### Net spin moments per atom of crystals that contain selenium

For 12 crystals that contain selenium, the following table gives the net spin moments per atom as calculated with RPBE in GPAW 26.7.0. The structures used here come from an earlier relaxation with PBE. The mean atomic mass is not a result of the calculations. It follows directly from the formula.

| crystal | mean atomic mass (u) | net moment per atom (μB) |
|---|---|---|
| Fe2TeSe (P-6m2) | 79.6 | 1.15 |
| TaVSe5 (I4mm) | 89.5 | 0.12 |
| MnCu2SnSe4 (I-42m) | 77.1 | 0.60 |
| MnCu2SnSe2S2 (Fmm2) | 65.4 | 0.61 |
| FeNiTeSe (P3m1) | 80.3 | 0.57 |
| Mn5PbTe5Se (P3m1) | 99.9 | 2.06 |
| Mn2Cd4Te3Se3 (Pm) | 98.3 | 0.83 |
| Cr2CdSe4 (spinel) | 76.0 | 0.86 |
| MnCu2SnSe2S2 (P-42_1m) | 65.4 | 0.61 |
| Cd3CoSe2S2 (Amm2) | 77.3 | 0.38 |
| MnCdSe2 (I-42d) | 81.3 | 0.00 |
| Cd3CoSe4 (Amm2) | 89.0 | 0.38 |

For these crystals, the mean atomic mass and the net spin moment per atom appear to vary independently of each other. The net spin moment per atom ranges from 0.00 μB for MnCdSe2 up to 2.06 μB for Mn5PbTe5Se. The 4 crystals that contain tellurium have a mean net spin moment per atom of 1.15 μB. The others average 0.45 μB.